# Computed density of states near the Fermi level, degree of spin polarisation near the Fermi level and maximum atomic spin moment of crystals of space group R-3m that contain cobalt

The data cover 14 crystals of space group R-3m that contain cobalt. Their density of states near the Fermi level, degree of spin polarisation near the Fermi level and maximum atomic spin moment were computed in VASP 6.6.1 at the PBEsol level. A prior relaxation with PBE provided the structures for these calculations.

```json
[
  {"crystal": "Fe2Co3Ni3", "DOS within 0.2 eV of the Fermi level (states/eV per atom)": 1.48, "degree of spin polarisation (%)": 78.50, "max. spin moment of an atom (μB)": 2.692},
  {"crystal": "TiNbAl2Co4", "DOS within 0.2 eV of the Fermi level (states/eV per atom)": 0.49, "degree of spin polarisation (%)": 77.74, "max. spin moment of an atom (μB)": 0.867},
  {"crystal": "Co3Ni3Cu2", "DOS within 0.2 eV of the Fermi level (states/eV per atom)": 1.38, "degree of spin polarisation (%)": 76.52, "max. spin moment of an atom (μB)": 1.833},
  {"crystal": "Co2Au3", "DOS within 0.2 eV of the Fermi level (states/eV per atom)": 1.17, "degree of spin polarisation (%)": 75.11, "max. spin moment of an atom (μB)": 1.850},
  {"crystal": "CoAg", "DOS within 0.2 eV of the Fermi level (states/eV per atom)": 1.12, "degree of spin polarisation (%)": 74.29, "max. spin moment of an atom (μB)": 1.825},
  {"crystal": "Co2Cu3", "DOS within 0.2 eV of the Fermi level (states/eV per atom)": 0.91, "degree of spin polarisation (%)": 62.63, "max. spin moment of an atom (μB)": 1.610},
  {"crystal": "Co3Cu3Sn2", "DOS within 0.2 eV of the Fermi level (states/eV per atom)": 1.07, "degree of spin polarisation (%)": 62.03, "max. spin moment of an atom (μB)": 1.624},
  {"crystal": "Fe3Co2", "DOS within 0.2 eV of the Fermi level (states/eV per atom)": 0.80, "degree of spin polarisation (%)": 60.19, "max. spin moment of an atom (μB)": 2.595},
  {"crystal": "Co3Ag3Sn2", "DOS within 0.2 eV of the Fermi level (states/eV per atom)": 0.81, "degree of spin polarisation (%)": 56.58, "max. spin moment of an atom (μB)": 1.675},
  {"crystal": "Al2Co2Cu", "DOS within 0.2 eV of the Fermi level (states/eV per atom)": 1.13, "degree of spin polarisation (%)": 53.04, "max. spin moment of an atom (μB)": 1.098},
  {"crystal": "Mn2GaTlCo4", "DOS within 0.2 eV of the Fermi level (states/eV per atom)": 0.79, "degree of spin polarisation (%)": 38.08, "max. spin moment of an atom (μB)": 2.885},
  {"crystal": "CoRh", "DOS within 0.2 eV of the Fermi level (states/eV per atom)": 1.51, "degree of spin polarisation (%)": 29.49, "max. spin moment of an atom (μB)": 1.872},
  {"crystal": "CoRu4", "DOS within 0.2 eV of the Fermi level (states/eV per atom)": 1.30, "degree of spin polarisation (%)": 6.22, "max. spin moment of an atom (μB)": 1.394},
  {"crystal": "GaTlCo4Re2", "DOS within 0.2 eV of the Fermi level (states/eV per atom)": 1.03, "degree of spin polarisation (%)": 4.69, "max. spin moment of an atom (μB)": 1.122}
]
```

The highest density of states near the Fermi level in the table belongs to CoRh, at 1.51 states/eV per atom. The lowest belongs to TiNbAl2Co4, at 0.49 states/eV per atom. The maximum atomic spin moment and the density of states near the Fermi level show no clear relation in this table.